Survey of volume per atom and density in crystals that contain tin

For this screening we calculated the volume per atom and density of 9 crystals that contain tin using PET-OMat-S as implemented in UPET, and the results are collected in the table. Unlike the other columns, the mean atomic mass is taken straight from the formula.

| crystal | volume per atom (Å³) | density (g/cm³) | mean atomic mass (u) |
|---|---|---|---|
| SiGeSn2O8 (I-4) | 10.5 | 6.159 | 39 |
| NbFeSn2O6 (P4/mmm) | 13.1 | 6.112 | 48 |
| TiNi2Sn (Heusler) | 14.3 | 8.257 | 71 |
| Ni5AuSn6 (R-3) | 18.4 | 9.043 | 100 |
| Ta3Sn (Cu3Au type) | 18.9 | 14.539 | 165 |
| Si2Ge3Sn2C (Fmm2) | 21.8 | 4.994 | 65 |
| Sn2Pb3S7 (I4/mmm) | 25.3 | 5.922 | 90 |
| Sn3Pb3SeS5 (Cm) | 26.7 | 6.305 | 101 |
| SnPb2Se3 (I4/mmm) | 29.3 | 7.273 | 128 |

Sorting the table by mean atomic mass shows that the volume per atom mostly increases along with it, in the sense that a higher mean atomic mass tends to go with a larger volume per atom. Not every crystal fits, though. Ni5AuSn6 has a mean atomic mass of 100 u against 65 u for Si2Ge3Sn2C, but its volume per atom, at 18.4 Å³, is smaller than the 21.8 Å³ of Si2Ge3Sn2C. The volume per atom spans from 10.5 Å³ for SiGeSn2O8 up to 29.3 Å³ for SnPb2Se3.